### Crystals of space group Pm that contain oxygen: formation energy and band gap

The table below lists formation energy and band gap for 10 crystals of space group Pm that contain oxygen, all calculated with PBEsol in SIESTA.

| crystal | formation energy (eV/atom) | band gap (eV) |
|---|---|---|
| NbBiSb2O10 | -1.24 | 0.0 |
| Li4Hg2SiGeO8 | -1.86 | 1.5 |
| RbNaH2O2 | -1.38 | 2.5 |
| In3Ag5O4 | -0.38 | 0.0 |
| TaNbSb2O10 | -1.89 | 0.6 |
| CsNaH2O2 | -1.39 | 2.5 |
| Li4Cd2SiGeO8 | -2.03 | 2.7 |
| La2LuAlO6 | -3.38 | 3.3 |
| Li4Zn2SiGeO8 | -2.14 | 3.5 |
| In3Cu5O4 | -0.42 | 0.0 |

A higher formation energy goes, on the whole, with a smaller band gap. Compared with TaNbSb2O10, RbNaH2O2 has a higher formation energy, -1.38 eV/atom against -1.89 eV/atom. Even so, its band gap of 2.5 eV is larger than that of TaNbSb2O10, 0.6 eV. Down one group of the periodic table, with only one element changed, the band gap falls at each step: Li4Zn2SiGeO8 3.5 eV, Li4Cd2SiGeO8 2.7 eV, Li4Hg2SiGeO8 1.5 eV. A mean band gap of 2.6 eV holds for the 3 crystals that contain germanium. For the remaining crystals it is 1.3 eV. Measured band gaps are usually larger than those calculated with PBEsol.